### Point defects in crystals that contain tantalum: change in volume per atom and distance to the site's neighbours

The table lists the change in volume per atom and distance to the site's neighbours of 10 point defects in crystals that contain tantalum, calculated with r2SCAN+SOC in the unnamed code.

| crystal | crystal structure | defect | change in volume (%) | mean distance to neighbours (Å) |
|---|---|---|---|---|
| Ta4AlC3 | P6_3/mmc | 12.5% Ti | −1.239 | 2.20 |
| Zr3TaC4 | Pm-3m | Nb-doped, cell of 32 atoms | −0.959 | 2.27 |
| TaV2 | cubic Laves | W-doped, cell of 24 atoms | −0.734 | 2.95 |
| TaN | WC type | C-doped, cell of 36 atoms | 0.366 | 2.22 |
| Ta4NbN5 | P-6m2 | Zr-doped, cell of 40 atoms | 0.638 | 2.28 |
| TaNbN2 | P-6m2 | 6.25% F | 0.963 | 2.31 |
| TaAl3 | I4/mmm | In-doped, cell of 36 atoms | 1.148 | 2.87 |
| Ta3N5 | Cmcm | 16.7% Sn | 2.169 | 2.17 |
| Ta | bcc | 6.25% Y | 2.685 | 2.98 |
| Ta5B6 | Cmmm | 16.7% N | 3.295 | 2.14 |

The change in volume per atom varies without clear dependence on the distance to the site's neighbours in this table. Although Ta4AlC3 with 12.5% Ti and Ta3N5 with 16.7% Sn differ little in distance to the site's neighbours, with 2.20 Å and 2.17 Å, the change in volume per atom is −1.239 % for Ta4AlC3 with 12.5% Ti and 2.169 % for Ta3N5 with 16.7% Sn.